## Mean nearest-neighbour distance and band gap across a set of films with (11-20) faces that contain boron

Each row of the table is one of 6 films with (11-20) faces that contain boron, and the columns give the mean nearest-neighbour distance and band gap. These numbers were not measured but calculated, with rev-vdW-DF2 in CP2K 2026.2.

```
crystal	crystal structure	film	mean nearest-neighbour distance (Å)	band gap (eV)
Al5B5P2N8(11-20)	–	7 Å, P at the surface	1.65	1.689
Al5B5Sb2N8(11-20)	–	7 Å, Sb at the surface	1.69	1.042
InBSbN(11-20)	P3m1	7.2 Å	1.84	0.180
AlBN2(11-20)	–	7 Å, N at the surface	1.60	2.420
LuB2(11-20)	P6/mmm	6.4 Å	2.00	0.000
Al5B5As2N8(11-20)	–	7 Å, As at the surface	1.67	1.384
```

The crystal with the largest mean nearest-neighbour distance is LuB2(11-20) (2.00 Å), and the one with the smallest mean nearest-neighbour distance is AlBN2(11-20) (1.60 Å). Sorted by mean nearest-neighbour distance, the crystals follow exactly the reverse sequence of the one we get when sorting by band gap. This holds for every crystal in the table.